Table of maximum atomic spin moment and gap between filled and empty levels: point defects in crystals that contain yttrium

The table lists maximum atomic spin moment and gap between filled and empty levels for 9 point defects in crystals that contain yttrium, calculated with PBE in SIESTA.

| crystal | crystal structure | defect | max. spin moment of an atom (μB) | gap between filled and empty levels (eV) |
|---|---|---|---|---|
| LaYAlGaO6 | R3 | Cd-doped, cell of 40 atoms | 0.078 | 0.000 |
| Y3ScO6 | R3 | Cd-doped, cell of 30 atoms | 0.132 | 0.000 |
| Y2Si3N4O3 | P-42_1m | B-doped, cell of 48 atoms | 0.174 | 0.153 |
| LaYAl2O6 | R32 | Y vacancy, cell of 39 atoms | 0.318 | 0.000 |
| LiYO2 | P2_1/c | Li-on-Y antisite, cell of 32 atoms | 0.339 | 0.000 |
| YAlInN3 | P3m1 | C-doped, cell of 24 atoms | 0.478 | 0.000 |
| La2YAlO6 | R-3 | 8.33% N | 0.647 | 0.516 |
| NaYF4 | R-3m | 6.25% O | 0.785 | 1.011 |
| YTaO4 | C2/c | 25% Ti | 0.907 | 0.164 |

Of all entries, YTaO4 with 25% Ti has the largest maximum atomic spin moment (0.907 μB) and Cd-doped LaYAlGaO6 the smallest (0.078 μB). By and large, the crystals with the larger gap between filled and empty levels are also those with the larger maximum atomic spin moment. B-doped Y2Si3N4O3 and C-doped YAlInN3 break the pattern. The gap between filled and empty levels of B-doped Y2Si3N4O3 is larger (0.153 eV against 0.000 eV), but its maximum atomic spin moment is smaller (0.174 μB against 0.478 μB).